Crystals that contain nickel: calculated bulk modulus, Young's modulus and transverse speed of sound

Listed below are 13 crystals that contain nickel together with their bulk modulus, Young's modulus and transverse speed of sound, as calculated with MACE-MPA-0 using MACE. Calculations such as these cannot establish that every crystal here can be made, and some of the crystals exist only on paper.

```json
[
  {"crystal": "GaNi4CuSe8 (F-43m)", "bulk modulus (GPa)": 72.84, "Young's modulus (GPa)": 72.0, "transverse speed of sound (km/s)": 2.089},
  {"crystal": "BaNi2AsP (I4mm)", "bulk modulus (GPa)": 71.59, "Young's modulus (GPa)": 82.8, "transverse speed of sound (km/s)": 2.259},
  {"crystal": "Y2MnCo2Ni (Pmma)", "bulk modulus (GPa)": 99.66, "Young's modulus (GPa)": 96.6, "transverse speed of sound (km/s)": 2.245},
  {"crystal": "CoNiPtSi6 (Imm2)", "bulk modulus (GPa)": 154.44, "Young's modulus (GPa)": 104.1, "transverse speed of sound (km/s)": 2.448},
  {"crystal": "NiPd3Pt2Ge3 (Pm)", "bulk modulus (GPa)": 163.07, "Young's modulus (GPa)": 105.6, "transverse speed of sound (km/s)": 1.770},
  {"crystal": "Fe2Ni3Au3 (P-4m2)", "bulk modulus (GPa)": 161.57, "Young's modulus (GPa)": 138.8, "transverse speed of sound (km/s)": 1.980},
  {"crystal": "CoNi4Si10 (C2/m)", "bulk modulus (GPa)": 176.38, "Young's modulus (GPa)": 153.5, "transverse speed of sound (km/s)": 3.444},
  {"crystal": "ScNiPt4 (Cmmm)", "bulk modulus (GPa)": 181.45, "Young's modulus (GPa)": 154.0, "transverse speed of sound (km/s)": 1.974},
  {"crystal": "Ga2Ni6B (P-62m)", "bulk modulus (GPa)": 171.30, "Young's modulus (GPa)": 184.3, "transverse speed of sound (km/s)": 2.865},
  {"crystal": "CoNiCu2 (P4mm)", "bulk modulus (GPa)": 159.01, "Young's modulus (GPa)": 187.4, "transverse speed of sound (km/s)": 2.848},
  {"crystal": "Mn2Fe3CoNi4 (P4mm)", "bulk modulus (GPa)": 130.69, "Young's modulus (GPa)": 192.1, "transverse speed of sound (km/s)": 3.042},
  {"crystal": "HfNb2NiSi4 (Pm)", "bulk modulus (GPa)": 183.65, "Young's modulus (GPa)": 192.3, "transverse speed of sound (km/s)": 3.127},
  {"crystal": "Fe3Co2Ni (Cmmm)", "bulk modulus (GPa)": 192.89, "Young's modulus (GPa)": 210.9, "transverse speed of sound (km/s)": 3.133}
]
```

For most pairs of crystals, the one with the higher bulk modulus also has the higher Young's modulus. One counterexample is NiPd3Pt2Ge3, whose bulk modulus of 163.07 GPa is higher than that of Mn2Fe3CoNi4 (130.69 GPa). Its Young's modulus of 105.6 GPa is nevertheless lower than the 192.1 GPa found for Mn2Fe3CoNi4. Likewise, CoNi4Si10 has a higher bulk modulus than CoNiCu2 (176.38 GPa versus 159.01 GPa), while its Young's modulus is lower, at 153.5 GPa against 187.4 GPa. Of all entries, Fe3Co2Ni shows the highest Young's modulus and GaNi4CuSe8 the lowest, with values of 210.9 GPa and 72.0 GPa. A mean Young's modulus of 180.6 GPa is found for the 3 crystals that contain iron, compared with 133.3 GPa for the rest.